### Mean nearest-neighbour distance and ionisation energy of films that contain oxygen

Calculated values of the mean nearest-neighbour distance and ionisation energy for 9 films that contain oxygen are summarized below. The calculations used r2SCAN+rVV10 as implemented in the unnamed code.

| crystal | crystal structure | film | mean nearest-neighbour distance (Å) | ionisation energy (eV) |
|---|---|---|---|---|
| SiGeN2O(010) | Cm | 6.0 Å | 1.67 | 6.9 |
| HfSnO4(010) | Cmmm | 13.8 Å | 2.01 | 7.7 |
| LaY3O6(11-20) | P3m1 | 5.6 Å | 2.19 | 4.2 |
| InCuO2(11-20) | P6_3/mmc | 5.0 Å | 1.88 | 4.6 |
| MgTiO3(0001) | R-3 | 18.5 Å | 1.89 | 6.0 |
| Ca2PtO4(100) | Pbam | 14.3 Å | 2.10 | 4.4 |
| Cu4SeO(110) | P-43m | 6.6 Å | 1.94 | 5.3 |
| TiO2(110) | I4_1/amd | 9.3 Å | 1.86 | 7.0 |
| Sr3SiO(100) | Pnma | 3.5 Å | 2.57 | 2.5 |

- Of all entries, Sr3SiO(100) shows the largest mean nearest-neighbour distance and SiGeN2O(010) the smallest, at 2.57 Å and 1.67 Å respectively.
- The mean nearest-neighbour distance and the ionisation energy broadly move in opposite directions: a larger mean nearest-neighbour distance usually goes with a lower ionisation energy.
- Compared with InCuO2(11-20), HfSnO4(010) has a larger mean nearest-neighbour distance (2.01 Å versus 1.88 Å) but an ionisation energy that is higher (7.7 eV versus 4.6 eV), contrary to the general tendency.
- The mean nearest-neighbour distance hardly distinguishes InCuO2(11-20) from TiO2(110), with 1.88 Å and 1.86 Å. Their ionisation energies, however, are 4.6 eV and 7.0 eV.